# Elemental crystals: calculated volume per atom, Fermi velocity and density of states near the Fermi level

We collect here the volume per atom, Fermi velocity and density of states near the Fermi level of 7 elemental crystals. Each value was computed with TPSS using VASP 6.6.1.

| crystal | structure | volume per atom (Å³) | mean Fermi velocity (×10⁵ m/s) | DOS within 0.2 eV of the Fermi level (states/eV per atom) |
|---|---|---|---|---|
| Rh | I4/mmm | 14.147 | 5.3 | 1.48 |
| Ru | fcc | 13.570 | 6.8 | 1.07 |
| Ir | I4/mmm | 14.760 | 6.6 | 1.17 |
| Cu | P6_3/mmc | 11.430 | 9.9 | 0.30 |
| Cu | fcc | 11.505 | 11.1 | 0.30 |
| Pt | I4/mmm | 15.496 | 6.4 | 1.14 |
| Pd | P6_3/mmc | 14.912 | 2.3 | 2.17 |

The volume per atom ranges from 11.430 Å³ for Cu (P6_3/mmc) to 15.496 Å³ for Pt. In most cases, a larger volume per atom goes with a lower Fermi velocity. A counterexample is found in Ir and Rh. With 14.760 Å³ against 14.147 Å³, Ir has the larger volume per atom. With 6.6 ×10⁵ m/s against 5.3 ×10⁵ m/s, its Fermi velocity is still higher than that of Rh. Ir and Pd have nearly the same volume per atom, 14.760 Å³ and 14.912 Å³. Their Fermi velocities differ clearly, at 6.6 ×10⁵ m/s and 2.3 ×10⁵ m/s.